## Screening of crystals of space group Pmmm that contain carbon: lattice parameter c, minimum optical phonon frequency and maximum zone-centre phonon frequency without LO shift

For each of 10 crystals of space group Pmmm that contain carbon, the lattice parameter c, minimum optical phonon frequency and maximum zone-centre phonon frequency without LO shift given in the table were obtained from SevenNet-l3i5 calculations carried out with SevenNet.

| crystal | c (Å) | min. optical phonon at Γ (cm⁻¹) | max. phonon at Γ, no LO shift (cm⁻¹) |
|---|---|---|---|
| In2Pt10TeC | 8.10 | -242.13 | 228.03 |
| In2Pt10CS | 7.85 | -253.28 | 263.68 |
| In2Pt10SeC | 8.01 | -248.80 | 264.55 |
| Zr3Ti3In2C2 | 8.85 | 73.20 | 545.52 |
| Cd3TeC | 7.03 | -35.16 | 573.72 |
| Hf4CN3 | 6.46 | 95.59 | 606.34 |
| Cd3SeC | 6.52 | -49.81 | 619.70 |
| Cu3SeC | 6.69 | -82.22 | 634.23 |
| Cd3CS | 6.28 | -57.73 | 653.17 |
| Zr2TiVC4 | 6.40 | -26.84 | 717.90 |

An inverse relation between maximum zone-centre phonon frequency without LO shift and lattice parameter c is apparent. Crystals whose maximum zone-centre phonon frequency without LO shift is higher generally have a smaller lattice parameter c, though not in every case. One departure from the trend concerns Zr3Ti3In2C2 and In2Pt10CS. With 545.52 cm⁻¹ against 263.68 cm⁻¹, Zr3Ti3In2C2 has the higher maximum zone-centre phonon frequency without LO shift, but its lattice parameter c (8.85 Å) is larger than that of In2Pt10CS (7.85 Å). The tendency is also not borne out by Cu3SeC and Hf4CN3. In this case the crystal with the higher maximum zone-centre phonon frequency without LO shift, Cu3SeC at 634.23 cm⁻¹ versus 606.34 cm⁻¹, has the larger lattice parameter c, 6.69 Å against 6.46 Å. Averaged over the 4 crystals that contain indium, the lattice parameter c is 8.20 Å. The remaining crystals average 6.56 Å. The lattice parameter c ranges from 6.28 Å for Cd3CS to 8.85 Å for Zr3Ti3In2C2. As is customary, the table reports imaginary phonon frequencies as negative values. A structure with one or more of these is not stable in the form given.